Below are transverse speed of sound and volume per atom for 9 crystals of space group P1. Every value comes from SevenNet-0 calculations done in SevenNet. Whether every crystal listed here can actually be made is not settled by calculations like these, and some are known only on paper.

| crystal | transverse speed of sound (km/s) | volume per atom (Å³) |
|---|---|---|
| Zr3HfO8 | 3.5 | 12.065 |
| Na8GeSnO6 | 2.4 | 16.497 |
| SiGeSnO6 | 2.3 | 15.268 |
| NaLiCuW2O8 | 2.3 | 12.056 |
| Ga5InAs5P | 2.3 | 24.091 |
| Al2In4SbAs4P | 2.0 | 27.866 |
| AlGaInSb3 | 1.5 | 28.032 |
| Sr3CaIn2Pd4 | 1.5 | 25.695 |
| Si2GeSn3Se12 | 1.4 | 30.080 |

As a rule, though with exceptions, the volume per atom is smaller in crystals whose transverse speed of sound is higher. An exception is Na8GeSnO6 against NaLiCuW2O8. Its transverse speed of sound is higher (2.4 km/s against 2.3 km/s), yet its volume per atom is larger (16.497 Å³ against 12.056 Å³). Zr3HfO8 has the highest transverse speed of sound of the set, 3.5 km/s, while the lowest transverse speed of sound is that of Si2GeSn3Se12, 1.4 km/s.